# Results for elastic constant C44, minimum optical phonon frequency, elastic constant C12 and elastic constant C13 of crystals of space group R3m

In the table that follows, 12 crystals of space group R3m are listed together with their elastic constant C44, minimum optical phonon frequency, elastic constant C12 and elastic constant C13, as calculated with PET-OMat-S in UPET.

| crystal | C44 (GPa) | min. optical phonon at Γ (cm⁻¹) | C12 (GPa) | C13 (GPa) |
|---|---|---|---|---|
| Co2Cu2Ag | 40 | 54 | 121.0 | 79 |
| ZrHfAl4C5 | 128 | 98 | 121.0 | 80 |
| Ga2Cu2Pt | 28 | 45 | 106.3 | 91 |
| VAlSiC | 88 | 173 | 92.6 | 94 |
| MgCoO2 | 36 | 76 | 88.5 | 71 |
| ZnIn3Pt2 | 12 | 42 | 78.1 | 76 |
| Ti2AlNi2Sb | 75 | 128 | 68.0 | 71 |
| BaNiCu2 | 10 | 47 | 51.0 | 22 |
| Al3In4As4P3 | 29 | 31 | 37.8 | 32 |
| KYBr2Cl2 | 12 | 45 | 34.9 | 14 |
| Mg7Te5Se2 | 10 | 20 | 28.4 | 23 |
| Li4ZnIn2Co | 22 | 64 | 28.4 | 18 |

Of all entries, the minimum optical phonon frequency of VAlSiC is the highest, with 173 cm⁻¹. The minimum optical phonon frequency of Mg7Te5Se2 is the lowest, with 20 cm⁻¹. In general, a higher elastic constant C44 is accompanied by a higher minimum optical phonon frequency, although the relation is not strict. An exception is provided by Al3In4As4P3 and BaNiCu2. The elastic constant C44 is higher for Al3In4As4P3, at 29 GPa compared with 10 GPa, yet the minimum optical phonon frequency of Al3In4As4P3 is lower, at 31 cm⁻¹ compared with 47 cm⁻¹. When the 4 crystals that contain aluminium are taken separately, their minimum optical phonon frequencies average 108 cm⁻¹. The other crystals average 49 cm⁻¹.